# Density of states near the Fermi level, work function and surface energy in a set of films with (010) faces that contain platinum

Listed here are 16 films with (010) faces that contain platinum with their density of states near the Fermi level, work function and surface energy, calculated at the PBE level using Quantum ESPRESSO.

```
crystal        crystal structure    film  DOS within 0.2 eV of the Fermi level (states/eV per atom)  work function (eV)  surface energy (J/m²)
PtRu2(010)                  Immm   9.6 Å                                                      1.256                 5.0                   2.79
NbPt2(010)                  Immm   8.0 Å                                                      0.782                 4.6                   2.62
PtIrSi2(010)              P2_1/m   7.2 Å                                                      0.430                 4.8                   1.85
Zr2NiPt(010)              P2_1/m   8.4 Å                                                      0.904                 3.9                   1.82
Cu2PdPt(010)                C2/m   8.2 Å                                                      0.814                 4.8                   1.75
Al2CoPt2(010)               Imm2   5.6 Å                                                      0.814                 4.7                   1.74
ZrPtSi2(010)              Pmn2_1  11.6 Å                                                      0.414                 3.6                   1.72
HfPtSi2(010)              Pmn2_1  11.5 Å                                                      0.571                 3.8                   1.71
Cu2Pt(010)                  Immm   9.2 Å                                                      0.583                 5.0                   1.64
TiPtSi2(010)              Pmn2_1  11.3 Å                                                      0.757                 4.0                   1.49
PtSi(010)                   Pnma   5.5 Å                                                      0.403                 4.8                   1.40
NiPtSiGe(010)             P2_1/m   5.3 Å                                                      0.517                 4.6                   1.39
Pt4SiGe(010)                C2/m   4.0 Å                                                      0.506                 5.3                   1.38
PdPtGe2(010)              Pmn2_1  17.4 Å                                                      0.384                 4.6                   1.29
Pt2SiGe(010)              P2_1/m   5.5 Å                                                      0.471                 4.7                   1.23
Ca2ZnPt(010)                Amm2   4.2 Å                                                      0.374                 2.7                   0.61
```

At 1.256 states/eV per atom, the density of states near the Fermi level of PtRu2(010) is the highest in the set. The lowest density of states near the Fermi level belongs to Ca2ZnPt(010), with 0.374 states/eV per atom. Where one crystal has a higher density of states near the Fermi level than another, its surface energy is in most cases higher too. The tendency does not hold for TiPtSi2(010) and PtIrSi2(010). The density of states near the Fermi level is 0.757 states/eV per atom for TiPtSi2(010) and 0.430 states/eV per atom for PtIrSi2(010), so it is higher for TiPtSi2(010), whereas the surface energy of TiPtSi2(010) (1.49 J/m²) is lower than that of PtIrSi2(010) (1.85 J/m²). The mean density of states near the Fermi level is 0.509 states/eV per atom for the 8 crystals that contain silicon and 0.739 states/eV per atom for the others.